### Density of states near the Fermi level and defect formation energy of point defects in crystals that contain rhodium

The table lists density of states near the Fermi level and defect formation energy for 9 point defects in crystals that contain rhodium. All values are calculated with PBE in the unnamed code.

```
crystal     crystal structure                                      defect  DOS within 0.4 eV of the Fermi level (states/eV per atom)  defect formation energy (eV)
CaRh2             cubic Laves                Rh vacancy, cell of 23 atoms                                                       0.96                           0.8
LaLuRh6B4              P6/mmm                Rh vacancy, cell of 35 atoms                                                       0.40                           2.7
Li2Ga4PtRh               R-3m         Rh-on-Li antisite, cell of 32 atoms                                                       0.33                          −0.1
Pd2Rh               CdI2 type                Pd vacancy, cell of 26 atoms                                                       1.74                           1.3
PtRh                   P4/mmm         Pt-on-Rh antisite, cell of 32 atoms                                                       1.64                           0.1
RhRu3                   P-6m2         Ru-on-Rh antisite, cell of 36 atoms                                                       0.92                          −0.1
LaRh3B2                P6/mmm          Rh-on-B antisite, cell of 36 atoms                                                       0.44                           1.7
RhIr3O8                  P2/m  Ir vacancy (site 1 of 2), cell of 23 atoms                                                       0.57                           3.3
LiRh2Si2               P4/mbm                Si vacancy, cell of 29 atoms                                                       0.27                           1.0
```

No clear link between defect formation energy and density of states near the Fermi level appears here. The defects are neutral, and their energies refer to atoms exchanged with the pure elements.